In a series of MACE 0.3.16 calculations with MACE-MPA-0, the density, formation energy and mean nearest-neighbour distance were determined for 16 crystals of space group Pc, and the table summarizes the outcome. The mean atomic mass listed for each crystal follows from its formula alone and does not come from the calculations.

| crystal | density (g/cm³) | mean atomic mass (u) | formation energy (eV/atom) | mean nearest-neighbour distance (Å) |
|---|---|---|---|---|
| HfVSe4 | 7.054 | 91 | -0.80 | 2.59 |
| TaNbP2 | 8.997 | 84 | -0.92 | 2.51 |
| LuTaO4 | 9.433 | 70 | -3.45 | 1.97 |
| Zn2SiGeAs4 | 4.793 | 66 | -0.18 | 2.43 |
| FeCo2Ni2Ru | 9.295 | 65 | 0.09 | 2.50 |
| Si6GeSn4C | 4.491 | 61 | 0.19 | 2.27 |
| TaAsO4 | 6.574 | 53 | -2.28 | 1.87 |
| YIn3O6 | 6.657 | 53 | -2.18 | 2.18 |
| HfGeO4 | 8.143 | 53 | -2.72 | 1.88 |
| ZrVS4 | 4.117 | 45 | -0.99 | 2.45 |
| Li2ZnSnS4 | 3.083 | 41 | -0.91 | 2.39 |
| TaAsP4O10 | 3.703 | 34 | -1.84 | 1.65 |
| AlGaGeO5 | 4.217 | 31 | -2.31 | 1.81 |
| MgZnSi2N4 | 3.901 | 25 | -1.05 | 1.83 |
| Na2BeSiO4 | 2.745 | 18 | -2.59 | 1.82 |
| Li2BeSiO4 | 2.593 | 14 | -2.76 | 1.73 |

Within the table, LuTaO4 has the highest density, at 9.433 g/cm³, while Li2BeSiO4 has the lowest, at 2.593 g/cm³. On the whole, the density is higher where the mean atomic mass is higher, even if not every pair of crystals follows this pattern. Not all crystals follow the trend, as Zn2SiGeAs4 and HfGeO4 show. The mean atomic mass is higher for Zn2SiGeAs4 (66 u versus 53 u), but the density of Zn2SiGeAs4, 4.793 g/cm³, is lower than that of HfGeO4, 8.143 g/cm³. For Zn2SiGeAs4, the mean atomic mass is higher than for HfGeO4, yet the density is lower. The reason lies in the volume per atom: 23.00 Å³ for Zn2SiGeAs4 against 10.71 Å³ for HfGeO4. Because density is the mean atomic mass divided by this volume, the roomier packing decides the comparison. Another exception is found when HfVSe4 is compared with FeCo2Ni2Ru. With 91 u against 65 u, HfVSe4 has the higher mean atomic mass of the two, yet its density is lower, namely 7.054 g/cm³ as opposed to 9.295 g/cm³ for FeCo2Ni2Ru. The comparison of HfVSe4 and FeCo2Ni2Ru shows that heavier atoms do not by themselves mean a higher density. The atoms of HfVSe4 take up more room, 21.39 Å³ against 11.68 Å³ per atom, and since density is mean atomic mass over volume per atom, this makes HfVSe4 the less dense crystal. Averaged over the 5 crystals that contain silicon, the density comes to 3.705 g/cm³, compared with 6.479 g/cm³ for the others. Zn2SiGeAs4 and FeCo2Ni2Ru have nearly the same mean atomic mass, 66 u and 65 u, but clearly different values of density, namely 4.793 g/cm³ and 9.295 g/cm³.